## Computed change in volume per atom, distance to the site's neighbours and density of states near the Fermi level for point defects in crystals that contain platinum

For 13 point defects in crystals that contain platinum, we calculated change in volume per atom, distance to the site's neighbours and density of states near the Fermi level with r2SCAN in VASP 6.6.1. The results are in the table.

| crystal | crystal structure | defect | change in volume (%) | mean distance to neighbours (Å) | DOS within 0.4 eV of the Fermi level (states/eV per atom) |
|---|---|---|---|---|---|
| NiPt3Si4 | Pm | 25% As | 4.2 | 2.66 | 0.3 |
| PdPtSi2 | Pmn2_1 | 12.5% Sb | 4.9 | 2.76 | 0.3 |
| Pt8Si5Ge3 | Cm | 20% As | 2.2 | 2.70 | 0.3 |
| CoPtO2 | R-3m | 25% Ag | 1.6 | 2.10 | 0.2 |
| La8Pt5Ir | I-4 | 12.5% Hf | -3.1 | 2.77 | 0.8 |
| Hg4Pt | Im-3m | 5% Mg | -0.6 | 2.64 | 0.2 |
| Co3Pt5Si7Ge | Pm | 7.14% Al | 0.5 | 2.58 | 0.2 |
| Pd2Pt2Si3Ge | Pm | 8.33% Ga | 0.2 | 2.67 | 0.2 |
| HgPt3 | Cu3Au type | Zn-doped, cell of 32 atoms | -1.2 | 2.78 | 0.8 |
| Pt | fcc | 3.7% Ni | -1.0 | 2.74 | 1.5 |
| BaPtP | P2_13 | 25% Te | 7.3 | 2.74 | 0.4 |
| AgPt | R-3m | 6.25% Li | -0.8 | 2.79 | 0.4 |
| PtRu5 | Pmmn | 5% Ni | -0.7 | 2.68 | 1.0 |

Across the table, the distance to the site's neighbours ranges from 2.10 Å for CoPtO2 with 25% Ag to 2.79 Å for AgPt with 6.25% Li. Crystals with a higher density of states near the Fermi level mostly have a larger distance to the site's neighbours as well. Compare Pt with 3.7% Ni and AgPt with 6.25% Li. Pt with 3.7% Ni has a higher density of states near the Fermi level (1.5 states/eV per atom, against 0.4 states/eV per atom for AgPt with 6.25% Li), but a smaller distance to the site's neighbours (2.74 Å, against 2.79 Å). A further case is PtRu5 with 5% Ni against PdPtSi2 with 12.5% Sb. With 1.0 states/eV per atom, PtRu5 with 5% Ni's density of states near the Fermi level is higher than the 0.3 states/eV per atom of PdPtSi2 with 12.5% Sb. Even so, PtRu5 with 5% Ni's distance to the site's neighbours of 2.68 Å is smaller than the 2.76 Å of PdPtSi2 with 12.5% Sb.